### Calculated gap between filled and empty levels and outward shift of the neighbours for point defects in crystals that contain germanium

The following 9 point defects in crystals that contain germanium were calculated with PBEsol. The program was GPAW. The table shows their gap between filled and empty levels and outward shift of the neighbours.

| crystal | crystal structure | defect | gap between filled and empty levels (eV) | mean outward shift of neighbours (Å) |
|---|---|---|---|---|
| SiGe | Imm2 | Ge vacancy (site 2 of 5), cell of 29 atoms | 0.00 | −0.63 |
| Si7Ge7Sn2 | C2 | Ge vacancy (site 4 of 4), cell of 31 atoms | 0.00 | −0.43 |
| Ge3Sn3N8 | R-3m | Ge-on-Sn antisite, cell of 28 atoms | 0.48 | −0.09 |
| GeTe | R3m | Ge vacancy, −1.5% biaxial strain in the (0001) plane, cell of 31 atoms | 0.00 | −0.01 |
| Si2Ge | C2/m | Ge-on-Si antisite (next to 2 Ge and 2 Si), −3% biaxial strain in the (001) plane, cell of 36 atoms | 0.06 | 0.04 |
| Si7Ge | Pm | Ge-on-Si antisite (site 1 of 7), cell of 32 atoms | 0.18 | 0.04 |
| Ge3TeSeS | P3m1 | Te-on-Se antisite, cell of 24 atoms | 0.21 | 0.08 |
| GeSe | R3m | Se-on-Ge antisite, cell of 32 atoms | 0.00 | 0.09 |
| SiGe4Sn | Cm | Sn-on-Ge antisite (site 8 of 8), cell of 36 atoms | 0.02 | 0.12 |

In this table, the gap between filled and empty levels and the outward shift of the neighbours show no clear relation.